Crystals of space group P-6m2: densities of states near the Fermi level

This section reports densities of states near the Fermi level of 15 crystals of space group P-6m2, computed with rSCAN in VASP. Structures were taken from a prior relaxation with PBEsol. The mean atomic mass requires no calculation beyond the formula of each crystal.

| crystal | mean atomic mass (u) | DOS within 0.2 eV of the Fermi level (states/eV per atom) |
|---|---|---|
| Li2NbAgO4 | 34.83 | 0.183 |
| Mg2MoIN2 | 49.91 | 0.415 |
| GeSn | 95.67 | 0.026 |
| Mg4CuAs3 | 48.19 | 0.099 |
| Zr3Hf2Pb | 139.64 | 0.680 |
| Ru2WN3 | 71.33 | 0.686 |
| VMoN2 | 43.73 | 0.393 |
| Nb4P2O | 64.22 | 0.441 |
| TaNbC2 | 74.47 | 0.424 |
| Ca3TiAs2C | 47.14 | 0.501 |
| Ta2Nb3N5 | 71.07 | 0.050 |
| ZrWN2 | 75.77 | 0.369 |
| HfTiN2 | 63.59 | 0.263 |
| Sc2AlP3 | 34.97 | 0.159 |
| Co3Cu | 60.09 | 0.880 |

At the upper end of the density of states near the Fermi level range is Co3Cu with 0.880 states/eV per atom. At the lower end is GeSn with 0.026 states/eV per atom. The mean atomic mass and the density of states near the Fermi level show no consistent trend with respect to each other here.